### Table of density and elastic constant C44 for crystals of space group P-6m2

The following table covers 12 crystals of space group P-6m2. The density and elastic constant C44 given there were calculated in the unnamed code with PBE.

```
crystal     density (g/cm³)  C44 (GPa)
CsBa2AsBr2            4.218        9.1
ScAlIn2O6             5.396       78.0
Pd2BiAs               9.997       23.5
ZnCdO2                6.188       41.6
HfNb3C2N2             9.399       90.3
TaW2N3               15.528      124.8
Nb4PC2S               6.928      138.9
Al4P2S3               2.576        7.4
HfTaN2               14.350      139.4
Ti4SiGe               5.228       72.7
Sc2InCuO4             4.971       28.1
Ta2Nb3N5             10.787      222.1
```

- The highest elastic constant C44 belongs to Ta2Nb3N5 (222.1 GPa), and the lowest elastic constant C44 to Al4P2S3 (7.4 GPa).
- The elastic constant C44 and the density tend to rise together: crystals with a higher elastic constant C44 mostly show a higher density.
- For ScAlIn2O6 and Pd2BiAs the tendency is reversed. The elastic constant C44 is 78.0 GPa for ScAlIn2O6 and 23.5 GPa for Pd2BiAs, while the density is 5.396 g/cm³ and 9.997 g/cm³, so that the density of ScAlIn2O6 is lower despite its higher elastic constant C44.
- Although the elastic constant C44 of Nb4PC2S and that of HfTaN2 are almost equal, at 138.9 GPa and 139.4 GPa, their density differs clearly: 6.928 g/cm³ against 14.350 g/cm³.
- Of the crystals in the table, 3 contain tantalum. Their mean elastic constant C44 is 162.1 GPa, while that of the others is 54.4 GPa.